For this exercise I calculated the density, minimum optical phonon frequency and lattice parameter a of 8 crystals of space group P-4m2 with PBE, running ABINIT, and collected the results in the table below. I did not calculate the mean atomic mass. It comes directly from the chemical formula.

```
crystal	density (g/cm³)	mean atomic mass (u)	min. optical phonon at Γ (cm⁻¹)	a (Å)
ScInN2	5.09	46.9	160.10	3.5341
In2SbP	5.07	95.6	48.99	4.4497
AlInP2	3.60	50.9	101.13	4.0461
ZnPbS2	5.13	84.2	50.74	4.1269
ZnBeS2	3.35	34.6	143.99	3.6262
GaAlSb2	4.70	85.1	56.80	4.4015
In2SbAs	5.35	106.6	42.87	4.5383
HfGeO4	8.02	52.5	33.32	3.4508
```

I see a tendency for minimum optical phonon frequency and density to move in opposite directions, with some exceptions. Not every pair fits. The density of ScInN2 is higher than that of AlInP2 (5.09 g/cm³ against 3.60 g/cm³), although the minimum optical phonon frequency of ScInN2 is higher (160.10 cm⁻¹ against 101.13 cm⁻¹). No crystal in the table has a minimum optical phonon frequency above that of ScInN2 (160.10 cm⁻¹) or below that of HfGeO4 (33.32 cm⁻¹). With PBE, volumes usually come out slightly larger than measured, which makes the densities slightly too low.